**Computed density and volume per atom across crystals of space group P4/mmm**

Calculated with LDA in VASP 6.6.1, the density and volume per atom of 11 crystals of space group P4/mmm are collected in the table below.

| crystal | density (g/cm³) | volume per atom (Å³) |
|---|---|---|
| FePt | 16.0 | 13.04 |
| AgAu | 15.5 | 16.30 |
| CaMg | 1.9 | 28.62 |
| InSb | 7.2 | 27.38 |
| Cs2GeCl | 4.8 | 32.51 |
| TiNb | 7.0 | 16.72 |
| ZrIn | 8.3 | 20.67 |
| ZnRe | 15.2 | 13.70 |
| NbRh | 10.8 | 15.05 |
| YAu2 | 11.6 | 23.11 |
| AsTe | 7.6 | 22.12 |

Where the density is higher, the volume per atom is usually smaller. Compare YAu2 with TiNb: the density is 11.6 g/cm³ against 7.0 g/cm³, while the volume per atom is 23.11 Å³ against 16.72 Å³, so YAu2 has the larger volume per atom despite the higher density. Mean atomic mass explains why YAu2 is denser than TiNb. It is 160.95 u for YAu2 and 70.39 u for TiNb. With density defined as mean atomic mass over volume per atom, this outweighs the larger volume per atom of YAu2. Cs2GeCl has the largest volume per atom, 32.51 Å³, while FePt has the smallest, 13.04 Å³.